### Calculated distance to the site's neighbours, change in volume per atom and substitution energy of germanium-doped crystals

This brief records the distance to the site's neighbours, change in volume per atom and substitution energy calculated for 10 germanium-doped crystals. All values came from PET-OMAD-S calculations run in UPET.

| crystal | crystal structure | defect | mean distance to neighbours (Å) | change in volume (%) | substitution energy (eV) |
|---|---|---|---|---|---|
| MoN | P6_3mc | Ge-doped, cell of 32 atoms | 2.24 | 0.9 | 3.8 |
| NiPdSi | P-62m | Ge-doped, cell of 27 atoms | 2.40 | 0.8 | 0.9 |
| TaGa3 | I4/mmm | Ge-doped, cell of 36 atoms | 2.81 | 0.2 | 0.5 |
| NaMgAs | P4/nmm | Ge-doped, cell of 24 atoms | 2.95 | 0.5 | 1.8 |
| AlGa3P4 | Amm2 | Ge-doped, cell of 32 atoms | 2.40 | 0.9 | 1.5 |
| La5Sb3 | P6_3/mcm | Ge-doped, cell of 32 atoms | 3.40 | -0.7 | 0.7 |
| Ru4AsP | P4mm | Ge-doped, cell of 24 atoms | 2.57 | -0.1 | -0.1 |
| InPt7 | Fm-3m | Ge-doped, cell of 32 atoms | 2.76 | -0.7 | 0.2 |
| CaCuP | P6_3/mmc | Ge-doped, cell of 24 atoms | 2.36 | 1.5 | 1.5 |
| PdPtSi2 | P2_1/m | Ge-doped, −3% biaxial strain in the (010) plane, cell of 32 atoms | 2.63 | 0.4 | 0.4 |

Ge-doped La5Sb3 had the largest distance to the site's neighbours, at 3.40 Å, and Ge-doped MoN the smallest, at 2.24 Å. In general, the change in volume per atom was smaller where the distance to the site's neighbours was larger. Ge-doped NaMgAs and Ge-doped Ru4AsP went against this tendency. Ge-doped NaMgAs had the larger distance to the site's neighbours (2.95 Å against 2.57 Å), yet its change in volume per atom (0.5 %) was larger than that of Ge-doped Ru4AsP (-0.1 %). The mean distance to the site's neighbours was 2.44 Å for the 3 crystals that contain phosphorus and 2.74 Å for all other entries.

Each defect was neutral. Its energy was referenced to the pure elements, with which atoms were exchanged.